### Maximum atomic spin moment and gap between filled and empty levels for a set of point defects in crystals that contain chlorine

This table holds calculated maximum atomic spin moment and gap between filled and empty levels for 9 point defects in crystals that contain chlorine. The method is HSE06@PBE, the program GPAW 26.7.0. Relaxation of the structures was done separately, with PBE+D3(BJ).

\begin{tabular}{lrrrr}
\hline
crystal & crystal structure & defect & max. spin moment of an atom (μB) & gap between filled and empty levels (eV) \\
\hline
SbI3Cl8 & P-1 & 8.33\% Se & 0.15 & 0.78 \\
BiSCl & Pnma & Ge-doped, cell of 24 atoms & 0.16 & 1.00 \\
HfNCl & R-3m & N interstitial, +1.6\% biaxial strain in the (0001) plane, cell of 25 atoms & 0.19 & 1.59 \\
NbSbI4Cl4 & Imm2 & I vacancy (1-fold site), cell of 29 atoms & 0.30 & 0.46 \\
ZrCl4 & P2/c & Cl vacancy (2-fold site), cell of 29 atoms & 0.32 & 1.15 \\
ZnCl2 & P4\_2/nmc & Sb-doped, cell of 24 atoms & 0.33 & 1.63 \\
MgCl2 & R-3m & 6.25\% Se, +2\% biaxial strain in the (0001) plane & 0.34 & 1.32 \\
MgCdCl4 & C2/m & Sb-doped, cell of 36 atoms & 0.34 & 1.74 \\
HfCl4 & P2/c & Se-doped, cell of 30 atoms & 0.35 & 1.94 \\
\hline
\end{tabular}

The gap between filled and empty levels is largest for Se-doped HfCl4 and smallest for the I vacancy in NbSbI4Cl4, at 1.94 eV and 0.46 eV. As a rule, where the maximum atomic spin moment is larger, the gap between filled and empty levels is larger too. The I vacancy in NbSbI4Cl4 and Ge-doped BiSCl run against this: the I vacancy in NbSbI4Cl4 has the larger maximum atomic spin moment (0.30 μB against 0.16 μB), yet its gap between filled and empty levels is smaller (0.46 eV against 1.00 eV).